**The net spin moments per atom of crystals that contain titanium as calculated**

Using the unnamed code with r2SCAN, the net spin moments per atom were calculated for 13 crystals that contain titanium, and the table below presents them side by side. It should be kept in mind that the geometries come from a prior relaxation with PBE. Mean atomic mass is included for comparison, but it comes from the formula and not from the calculations.

| crystal | structure | mean atomic mass (u) | net moment per atom (μB) |
|---|---|---|---|
| TiMoN2 | P3m1 | 43.0 | 0.07 |
| Ti3VO8 | Cm | 26.9 | 0.08 |
| Lu2ScTiO6 | I4/m | 53.9 | 0.09 |
| Ti2Nb3VN6 | Cm | 42.5 | 0.10 |
| TiAl2GaSb4 | P-4m2 | 82.3 | 0.12 |
| TiAl2GaAs4 | P-4m2 | 58.9 | 0.12 |
| TiAl2GaSb2As2 | P-4m2 | 70.6 | 0.12 |
| Ba2Ca2TiRuO8 | Amm2 | 45.1 | 0.14 |
| HfTiV2O8 | P2 | 38.0 | 0.17 |
| BaSrTiRuO6 | F-43m | 47.0 | 0.20 |
| BaSrTiRuO6 | P4/nmm | 47.0 | 0.20 |
| TiAl2Ni | I4/mmm | 40.1 | 0.49 |
| TiCoO3 | R-3 | 31.0 | 0.60 |

Comparing the net spin moment per atom with the mean atomic mass across the table, we find no consistent pattern connecting them. The two ends of the table in net spin moment per atom are TiCoO3, with 0.60 μB, and TiMoN2, with 0.07 μB, the former having the largest net spin moment per atom and the latter the smallest net spin moment per atom.